We calculated change in volume per atom and maximum gap near the Fermi level for 12 point defects in crystals that contain cadmium. The method was PBEsol. The program was VASP. The results are listed below.

```
crystal     crystal structure                                                                defect  change in volume (%)  max. gap near the Fermi level (eV)
CdHg2S3                  P3m1                                            Sb-doped, cell of 24 atoms                 2.639                                 0.2
CdO               zinc blende                                                                 25% Y                 3.190                                 0.8
Cd2SeS                    R3m  Br-doped, +0.5% biaxial strain in the (0001) plane, cell of 28 atoms                 1.708                                 0.5
CdTe                 wurtzite                    12.5% Mn, +1.6% biaxial strain in the (0001) plane                -1.105                                 0.5
Al2CdSe4             I4_1/amd                                            Ag-doped, cell of 28 atoms                -0.866                                 1.3
SrCdPI                   Pmm2                                            In-doped, cell of 32 atoms                 0.518                                 0.8
AlInCdO4                  R3m                                            Cl-doped, cell of 28 atoms                 3.950                                 0.8
MgCdSn2O6                  R3                                                               16.7% N                 1.986                                 0.7
Zn2CdHgTe4                I-4                                            Ga-doped, cell of 32 atoms                -0.051                                 0.4
CdSe                 wurtzite                                                              12.5% Be                -6.026                                 0.8
CdP2                   I4_122                                                              12.5% Ag                -0.994                                 0.6
ZnCdSe2                P6_3mc   P-doped, −1.5% biaxial strain in the (0001) plane, cell of 32 atoms                -0.183                                 0.6
```

In this table, maximum gap near the Fermi level and change in volume per atom show no clear relation.